Calculated density of states near the Fermi level, maximum shift of a host atom, outward shift of the neighbours and defect formation energy for point defects in crystals that contain cobalt

Below are the density of states near the Fermi level, maximum shift of a host atom, outward shift of the neighbours and defect formation energy of 6 point defects in crystals that contain cobalt. Every value was computed with LDA using CP2K 2026.2.

| crystal | crystal structure | defect | DOS within 0.4 eV of the Fermi level (states/eV per atom) | max. shift of a host atom (Å) | mean outward shift of neighbours (Å) | defect formation energy (eV) |
|---|---|---|---|---|---|---|
| CoNi3Si8 | Pm-3m | Si vacancy, cell of 23 atoms | 0.254 | 0.08 | 0.039 | 1.770 |
| Zr4Co7Ge6 | Im-3m | Co vacancy (6-fold site), cell of 33 atoms | 0.554 | 0.01 | 0.002 | 2.146 |
| Al3Co | P4/mmm | Al vacancy (13-fold site), cell of 31 atoms | 0.477 | 0.08 | -0.028 | 1.751 |
| CoNiSi4 | R-3m | Ni-on-Co antisite, cell of 24 atoms | 0.165 | 0.03 | 0.025 | 0.446 |
| CoSi2 | fluorite | Si-on-Co antisite, cell of 24 atoms | 0.246 | 0.14 | 0.141 | 0.863 |
| Zr4Co7Si6 | Im-3m | Si-on-Co antisite (6-fold site), cell of 34 atoms | 0.628 | 0.08 | 0.084 | 2.896 |

A higher density of states near the Fermi level tends to go with a higher defect formation energy, although not in every case. One exception is the Al vacancy in Al3Co against the Si vacancy in CoNi3Si8: the Al vacancy in Al3Co has the higher density of states near the Fermi level (0.477 states/eV per atom against 0.254 states/eV per atom), yet its defect formation energy is lower, at 1.751 eV compared with 1.770 eV.